### Values of maximum zone-centre phonon frequency without LO shift and mean nearest-neighbour distance for crystals that contain thorium

We calculated maximum zone-centre phonon frequency without LO shift and mean nearest-neighbour distance for 8 crystals that contain thorium. The method was PBEsol and the program was VASP. The results are collected in the table below.

```
crystal	max. phonon at Γ, no LO shift (cm⁻¹)	mean nearest-neighbour distance (Å)
ThO2 (rutile)	661.2	2.3129
ThP (CsCl type)	208.8	3.0399
ThAs (CsCl type)	146.8	3.1230
ThSb2 (P4/nmm)	146.6	3.1524
ThBi (R-3m)	135.7	3.3569
ThAu (Cmcm)	133.6	2.9755
ThSb (CsCl type)	123.0	3.3007
ThBi (CsCl type)	104.8	3.3655
```

Most crystals with a higher maximum zone-centre phonon frequency without LO shift have a smaller mean nearest-neighbour distance. This is a tendency, not a strict rule. Not every pair fits. Compare ThAs (maximum zone-centre phonon frequency without LO shift 146.8 cm⁻¹, mean nearest-neighbour distance 3.1230 Å) with ThAu (maximum zone-centre phonon frequency without LO shift 133.6 cm⁻¹, mean nearest-neighbour distance 2.9755 Å). The maximum zone-centre phonon frequency without LO shift is higher for ThAs, and yet the mean nearest-neighbour distance is larger. The highest maximum zone-centre phonon frequency without LO shift in this set belongs to ThO2, and the lowest maximum zone-centre phonon frequency without LO shift belongs to ThBi (CsCl type). Their values are 661.2 cm⁻¹ and 104.8 cm⁻¹.